## Volume per atom and formation energy for a set of crystals that contain barium

This table holds calculated volume per atom and formation energy for 8 crystals that contain barium. The calculations were done in MACE at the MACE-MPA-0 level. The mean atomic mass is given by the formula of each crystal and was not computed. Calculations of this kind do not show whether all of these crystals can be made, and some of them exist only on paper.

| crystal | structure | mean atomic mass (u) | volume per atom (Å³) | formation energy (eV/atom) |
|---|---|---|---|---|
| KBaTiNbO6 | F-43m | 41.3 | 13.211 | -2.903 |
| BaSn2PbO6 | I-42m | 67.8 | 14.293 | -1.936 |
| Ba3SrSc2Nb2O12 | P4mm | 48.4 | 14.392 | -3.172 |
| BaSrZrHfO6 | P4mm | 59.1 | 14.812 | -3.444 |
| BaRu2P2 | I4/mmm | 80.3 | 20.334 | -0.948 |
| BaCd2Sb2 | P-3m1 | 121.1 | 33.212 | -0.552 |
| Ba2PbP2 | P-4m2 | 108.8 | 33.871 | -0.598 |
| Ba4BiSb | Cmcm | 146.7 | 44.621 | -0.811 |

Of the crystals in the table, Ba4BiSb has the largest volume per atom (44.621 Å³) and KBaTiNbO6 the smallest (13.211 Å³). There is a tendency for the mean atomic mass to be higher when the volume per atom is larger.

Compare Ba3SrSc2Nb2O12 with BaSn2PbO6. The volume per atom of Ba3SrSc2Nb2O12 is larger (14.392 Å³ against 14.293 Å³), while its mean atomic mass is lower (48.4 u against 67.8 u), contrary to the tendency. If we separate the 4 crystals that contain oxygen from the rest, their mean volume per atom is 14.177 Å³, against 33.010 Å³ for the rest.